### Computed band gaps for crystals of space group F-43m that contain oxygen

We calculate band gaps for 9 crystals of space group F-43m that contain oxygen with LDA, running FLEUR, and list the results below. We take structures that were relaxed beforehand with PBEsol, not with the method of these calculations. The mean atomic mass follows from the formula of each crystal and is no output of the calculations.

| crystal | band gap (eV) | mean atomic mass (u) |
|---|---|---|
| MgSc4ZnO8 | 3.50 | 28.4 |
| MnGa4FeO8 | 0.00 | 37.0 |
| LaTiAlGeO6 | 2.53 | 38.2 |
| LaTiAlSnO6 | 1.97 | 42.8 |
| LaTiAlPbO6 | 2.54 | 51.7 |
| BaCaZrHfO6 | 3.35 | 54.3 |
| KLaHfNbO6 | 0.00 | 54.5 |
| BaSrHfTiO6 | 2.44 | 54.7 |
| BaSrZrHfO6 | 3.37 | 59.1 |

The mean atomic mass and the band gap vary here without any clear connection. Down one group of the periodic table the band gap follows no single direction: LaTiAlGeO6 2.53 eV, LaTiAlSnO6 1.97 eV, LaTiAlPbO6 2.54 eV. BaCaZrHfO6 matches KLaHfNbO6 closely in mean atomic mass (54.3 u against 54.5 u) but not in band gap, where it has 3.35 eV against 0.00 eV.